## Computed defect formation energy, outward shift of the neighbours and density of states near the Fermi level across sulfur vacancies

Here we present defect formation energy, outward shift of the neighbours and density of states near the Fermi level for 6 sulfur vacancies, all calculated with optB88-vdW in CP2K.

```
crystal,crystal structure,defect,defect formation energy (eV),mean outward shift of neighbours (Å),DOS within 0.4 eV of the Fermi level (states/eV per atom)
NbSnS4,P-3m1,"S vacancy (next to 3 Nb), cell of 23 atoms",2.5,0.358,0.308
Pt3Se4S2,P3m1,"S vacancy (site 1 of 2), cell of 35 atoms",2.1,0.076,0.257
ReMo3S8,Pmm2,"S vacancy (site 4 of 4), cell of 23 atoms",2.1,0.056,0.238
TaWMoS6,–,"S vacancy (next to 1 Ta and 2 W), sheet, cell of 26 atoms",3.5,0.002,0.433
TaSn4S10,P-3m1,"S vacancy (site 3 of 5), cell of 44 atoms",2.1,-0.040,0.275
Ta2WMoS8,Pmm2,"S vacancy (next to 1 Mo and 2 Ta), cell of 23 atoms",3.4,-0.057,0.409
```

The density of states near the Fermi level and the defect formation energy broadly rise together: where the density of states near the Fermi level is higher, the defect formation energy is mostly higher.

Defect energies are for neutral defects, with atoms exchanged with the pure elements.